Table of density of states near the Fermi level, minimum optical phonon frequency and maximum zone-centre phonon frequency without LO shift, crystals of space group Cmmm that contain silver

This table covers 8 crystals of space group Cmmm that contain silver. The columns give density of states near the Fermi level, minimum optical phonon frequency and maximum zone-centre phonon frequency without LO shift, calculated with PBE in VASP.

```
crystal  DOS within 0.2 eV of the Fermi level (states/eV per atom)  min. optical phonon at Γ (cm⁻¹)  max. phonon at Γ, no LO shift (cm⁻¹)
CoAg                                                          1.06                              -59                                209.56
AgW                                                           0.69                              -56                                165.49
AgRe                                                          0.81                              -40                                177.76
TaAg                                                          0.69                              -32                                156.87
AgMo3                                                         0.69                               23                                242.99
MgAg3                                                         0.28                               44                                211.10
Ag3Au                                                         0.27                               62                                156.22
Ag3Pd                                                         0.32                               73                                177.97
```

The density of states near the Fermi level is highest for CoAg (1.06 states/eV per atom) and lowest for Ag3Au (0.27 states/eV per atom). Crystals with a higher minimum optical phonon frequency mostly have a lower density of states near the Fermi level. Compare AgRe and AgW. For AgRe, the minimum optical phonon frequency is -40 cm⁻¹, for AgW it is -56 cm⁻¹. So the minimum optical phonon frequency of AgRe is higher. But the density of states near the Fermi level of AgRe, 0.81 states/eV per atom, is higher than that of AgW, 0.69 states/eV per atom. Phonon frequencies follow. By convention, imaginary frequencies appear with a negative sign. A structure with an imaginary frequency is not stable in this form.